The table lists the density and volume per atom of 13 crystals that contain copper, calculated with PBEsol in Quantum ESPRESSO.

```
crystal,structure,density (g/cm³),volume per atom (Å³)
Al4NiCu,C2/m,4.671,13.638
MgCu,CsCl type,4.874,14.964
NaHfCu3Se4,P-43m,5.699,22.919
Cu3BrCl2,I4/mmm,5.734,16.480
CuSe,Cmcm,6.236,18.975
In2CuO4,spinel,6.739,12.573
SrLa2Cu2O6,I4/mmm,6.791,13.082
AlNiCu,I4mm,7.076,11.673
LiCuPbN2,P-4m2,7.980,12.722
CoNiCu,I4mm,9.390,10.680
NiCu,WC type,9.429,10.764
ZnCu2Pd,Heusler,9.804,12.656
CoCu2Pt,Pmmm,12.991,12.179
```

The density tends to fall as the volume per atom rises across the table. CuSe and Al4NiCu are one exception. CuSe has the larger volume per atom of the two, 18.975 Å³ compared with 13.638 Å³, while its density, 6.236 g/cm³, is higher than that of Al4NiCu, 4.671 g/cm³.

Al4NiCu has the smaller volume per atom, yet CuSe is denser. The reason is the heavier average atom of CuSe, 71.3 u as against 38.4 u. Another exception concerns ZnCu2Pd and AlNiCu. The volume per atom of ZnCu2Pd, 12.656 Å³, is larger than that of AlNiCu, 11.673 Å³, yet the density of ZnCu2Pd, 9.804 g/cm³, is higher than that of AlNiCu, 7.076 g/cm³. The higher density of ZnCu2Pd relative to AlNiCu, despite its larger volume per atom, follows from its mean atomic mass: 74.7 u for ZnCu2Pd compared with 49.7 u for AlNiCu. CoCu2Pt has the highest density in the table, 12.991 g/cm³. The lowest value, 4.671 g/cm³, belongs to Al4NiCu.